I calculated the mean nearest-neighbour distance and surface energy of 13 films with (11-20) faces with PET-OMat-S, using UPET, and collect the results in the table below.

```
crystal          crystal structure    film  mean nearest-neighbour distance (Å)  surface energy (J/m²)
CaCd2P2(11-20)               P-3m1   4.3 Å                               2.6437                   0.64
GaInAsP(11-20)                 R3m   8.3 Å                               2.4410                   0.55
CdPb3S4(11-20)                R-3m   8.2 Å                               2.6769                   0.19
Ga2InSb3(11-20)               P3m1   4.4 Å                               2.6813                   0.33
AlGaSbAs(11-20)               P3m1   4.2 Å                               2.4805                   0.42
LuF3(11-20)                  P-3m1   7.7 Å                               2.1277                   0.43
LiTaO3(11-20)                  R3c  10.3 Å                               1.9061                   1.13
GaAl3N4(11-20)                P3m1   6.3 Å                               1.8415                   2.07
CoPd(11-20)                   R-3m   6.6 Å                               2.5053                   1.69
HfN(11-20)                wurtzite   3.5 Å                               2.1371                   0.69
TaB2(11-20)                 P6/mmm   7.7 Å                               1.9798                   2.49
GaAs(11-20)               wurtzite  10.0 Å                               2.4696                   0.48
Ni2Cu5(11-20)                 R-3m   3.8 Å                               2.4205                   1.96
```

On the whole, the surface energy falls as the mean nearest-neighbour distance rises: where the mean nearest-neighbour distance is larger, the surface energy is mostly lower. I find a departure from this tendency in CoPd(11-20) and LuF3(11-20). The mean nearest-neighbour distance is 2.5053 Å for CoPd(11-20) and 2.1277 Å for LuF3(11-20), so it is larger for CoPd(11-20), yet the surface energy of CoPd(11-20), 1.69 J/m², is higher than the 0.43 J/m² of LuF3(11-20). Although the mean nearest-neighbour distance is almost equal for AlGaSbAs(11-20) (2.4805 Å) and CoPd(11-20) (2.5053 Å), the surface energy is 0.42 J/m² for the former and 1.69 J/m² for the latter. The calculated surface energy is lowest for CdPb3S4(11-20), with 0.19 J/m², and highest for TaB2(11-20), with 2.49 J/m².